Results for tungsten-doped crystals: substitution energy and distance to the site's neighbours

For 7 tungsten-doped crystals, the substitution energy and distance to the site's neighbours were calculated with r2SCAN using the unnamed plane-wave code. The results are collected in the following table.

| crystal | crystal structure | defect | substitution energy (eV) | mean distance to neighbours (Å) |
|---|---|---|---|---|
| NbMoN2 | P-6m2 | W-doped, cell of 36 atoms | 0.372 | 2.1416 |
| ZrHfC | Pmn2_1 | W-doped, cell of 24 atoms | 0.894 | 2.1506 |
| NbB2 | P6/mmm | W-doped, cell of 54 atoms | 2.074 | 2.4322 |
| ThReB4 | Cmmm | W-doped, cell of 24 atoms | 0.298 | 2.4413 |
| CrIr3 | Cu3Au type | W-doped, cell of 32 atoms | -0.428 | 2.7065 |
| V3Co | Pm-3n | W-doped, cell of 32 atoms | 0.502 | 2.7087 |
| TiPt3 | Cu3Au type | W-doped, cell of 32 atoms | 3.651 | 2.7657 |

For the crystals considered here, the distance to the site's neighbours and the substitution energy vary largely independently of each other. Among the entries, W-doped TiPt3 has the highest substitution energy, at 3.651 eV, and W-doped CrIr3 has the lowest substitution energy, at -0.428 eV.

Defect energies here refer to neutral defects, with the pure elements as the source and sink of exchanged atoms.